# Calculated density and mean nearest-neighbour distance for crystals of four elements

Tblite 0.8.0 was used to calculate density and mean nearest-neighbour distance at the GFN1-xTB level for 14 crystals of four elements, and the table reports the values obtained. The column for mean atomic mass is derived from the composition alone.

```
crystal,structure,density (g/cm³),mean nearest-neighbour distance (Å),mean atomic mass (u)
WMo3Se5S3,P3m1,7.05,2.51,80.2
In7BAs2P6,Pm,4.81,2.44,71.9
AlIn4As2P3,R3m,4.72,2.53,72.9
GaIn3AsP3,R3m,4.72,2.52,72.8
Ga3In4As2P5,R3m,4.70,2.50,69.5
Si4GeSnC4,Imm2,4.41,2.00,35.2
B6As2PN3,P31m,4.19,1.72,24.0
AlGa3In6P10,C2,4.19,2.49,61.7
Al4Ga2As5P,P3m1,4.06,2.42,54.4
Al3GaAs3P,Pm,3.83,2.40,50.8
Si7Ge2Sn2C,Cm,3.82,2.29,49.3
Al6SbAs3P2,P31m,3.60,2.39,47.5
AlB5P3N3,P3m1,3.06,1.77,18.0
Al3GaAsP3,R3m,3.05,2.40,39.8
```

On the whole, mean atomic mass follows density. Entries with a higher density mostly show a higher mean atomic mass. The tendency does not hold for Si4GeSnC4 compared with Al3GaAs3P. Although the density of Si4GeSnC4 is higher (4.41 g/cm³ against 3.83 g/cm³), its mean atomic mass, 35.2 u, is lower than the 50.8 u of Al3GaAs3P. Although the atoms of Al3GaAs3P are heavier on average than those of Si4GeSnC4, Al3GaAs3P has the lower density. Its atoms take up more room, 22.01 Å³ compared with 13.23 Å³, and this outweighs the higher mass. B6As2PN3 and Si7Ge2Sn2C also run counter to the tendency. Of the two, B6As2PN3 has the higher density (4.19 g/cm³ versus 3.82 g/cm³), while its mean atomic mass is lower (24.0 u versus 49.3 u). The volume per atom is 21.43 Å³ for Si7Ge2Sn2C and 9.49 Å³ for B6As2PN3. This difference accounts for the lower density of Si7Ge2Sn2C, despite its heavier atoms, because density equals mean atomic mass over volume per atom. For the subset of 7 crystals that contain aluminium, the average density is 3.79 g/cm³. The complementary subset averages 4.81 g/cm³. The largest value of density is found for WMo3Se5S3, the smallest for Al3GaAsP3. The two values are 7.05 g/cm³ and 3.05 g/cm³.